The table below contains 15 crystals that contain sulfur, together with their Young's modulus, elastic constant C12, mean nearest-neighbour distance and elastic constant C11 as calculated in UPET 0.3.1 with PET-MAD-S 1.6.

\begin{tabular}{lrrrr}
\hline
crystal & Young's modulus (GPa) & C12 (GPa) & mean nearest-neighbour distance (Å) & C11 (GPa) \\
\hline
Ga2CS (R3m) & 145.2 & 60.8 & 2.0644 & 223 \\
NbSF2 (P4/mmm) & 111.6 & 24.6 & 2.1163 & 246 \\
Tl2CS (R-3m) & 87.2 & 59.7 & 2.6129 & 126 \\
YAgS2 (P-42\_1m) & 85.8 & 56.8 & 2.6395 & 111 \\
SnPb6S7 (R-3m) & 70.8 & 32.0 & 2.9764 & 91 \\
Zn2HgS3 (P3m1) & 64.1 & 50.3 & 2.3777 & 96 \\
Cd2Sn2Se3S (R3m) & 63.8 & 45.0 & 2.8558 & 90 \\
InS (rock salt) & 63.6 & 32.3 & 2.8185 & 97 \\
SnPb2TeS2 (P3m1) & 61.5 & 30.9 & 3.0100 & 78 \\
In5AuS8 (F-43m) & 59.2 & 65.3 & 2.5162 & 88 \\
In2CuSbS2 (I-4m2) & 55.3 & 33.8 & 2.4893 & 98 \\
LiAlS2 (P3m1) & 54.3 & 38.5 & 2.2308 & 92 \\
Mg3TeS2 (P31m) & 47.1 & 38.6 & 2.5028 & 75 \\
Mg2Hg4Se3S3 (P3m1) & 40.7 & 43.4 & 2.5611 & 71 \\
InAgS2 (I-42d) & 29.5 & 51.8 & 2.5005 & 64 \\
\hline
\end{tabular}

Among these crystals, the Young's modulus of Ga2CS is the highest, at 145.2 GPa. That of InAgS2 is the lowest, at 29.5 GPa. On the whole, a higher elastic constant C11 goes together with a higher Young's modulus in this table. An exception is found in In2CuSbS2 and SnPb6S7: although the elastic constant C11 of In2CuSbS2 is higher (98 GPa against 91 GPa), its Young's modulus is lower than that of SnPb6S7 (55.3 GPa against 70.8 GPa).